# A table of longitudinal speed of sound and lattice parameter a for crystals of the NiAs type

The values in the table below are the longitudinal speed of sound and lattice parameter a of 7 crystals of the NiAs type, calculated with PBEsol using VASP 6.6.1.

```
crystal  longitudinal speed of sound (km/s)  a (Å)
VN                                   10.255  2.720
TaN                                   6.577  2.892
SiGe                                  5.033  3.749
SiSn                                  4.317  3.805
SiPb                                  3.191  3.887
PtSb                                  3.854  4.172
YSb                                   4.362  4.291
```

The lattice parameter a and the longitudinal speed of sound broadly run against each other here, so that a larger lattice parameter a usually comes with a lower longitudinal speed of sound. Not every pair fits, though. YSb has a lattice parameter a of 4.291 Å and SiPb one of 3.887 Å, so YSb is the one with the larger lattice parameter a, and still its longitudinal speed of sound of 4.362 km/s is higher than the 3.191 km/s of SiPb. The highest longitudinal speed of sound belongs to VN and the lowest longitudinal speed of sound belongs to SiPb, with values of 10.255 km/s and 3.191 km/s. Averaged over the 3 crystals that contain silicon, the longitudinal speed of sound is 4.180 km/s, compared with 6.262 km/s for the rest.